For 8 crystals of three elements the densities were computed with r2SCAN-L, using VASP, and the results are listed below. The mean atomic mass column comes from the chemical formula alone, not from the calculations.

| crystal | structure | mean atomic mass (u) | density (g/cm³) |
|---|---|---|---|
| Cr4BC | I422 | 38.5 | 7.1 |
| Al2Cu3Ag | P3m1 | 58.7 | 7.0 |
| Cr8B3C | P422 | 38.4 | 7.0 |
| Cu3AsSe4 | P-43m | 72.7 | 5.5 |
| AlCuTe2 | I-42d | 86.4 | 5.2 |
| MgCrN2 | P6_3/mmc | 26.1 | 5.1 |
| SrSnSe3 | cubic perovskite | 88.6 | 5.0 |
| Ti3AlC | Pm-3m | 36.5 | 4.2 |

Cr4BC has the highest density, at 7.1 g/cm³, while Ti3AlC has the lowest, at 4.2 g/cm³. The mean atomic mass does not say much about the density here. The two do not follow any clear pattern.